## Crystals that contain aluminium: mean nearest-neighbour distance and minimum optical phonon frequency

The table gives mean nearest-neighbour distance and minimum optical phonon frequency for 15 crystals that contain aluminium, calculated with PBE in Quantum ESPRESSO 7.5.

```
crystal   structure  mean nearest-neighbour distance (Å)  min. optical phonon at Γ (cm⁻¹)
Al4P3N        P-43m                                2.138                              155
NbAlCo2      P4/mmm                                2.523                              162
Al2Os        I4/mmm                                2.625                              243
CaAlSi        P-6m2                                2.708                              101
Al2NiW      Heusler                                2.625                              155
Al2SeS       Pmn2_1                                2.355                               63
Al2GaAs3       P3m1                                2.482                               60
ScAlO3          R3m                                1.928                              198
Al2BAs2P       Imm2                                2.205                               89
AlNO4           I-4                                1.451                              176
GaAlN2        P-6m2                                1.919                             -325
Sc2AlN3      I4/mmm                                2.103                               75
GaAlP2          R3m                                2.381                               94
Al4AsP3         R3m                                2.393                               70
YScAlN3        P3m1                                2.229                              140
```

No clear link between minimum optical phonon frequency and mean nearest-neighbour distance appears here. CaAlSi has the largest mean nearest-neighbour distance in the table, 2.708 Å. The smallest belongs to AlNO4, with 1.451 Å. A negative frequency in the table stands for an imaginary mode, which means the structure is unstable as given.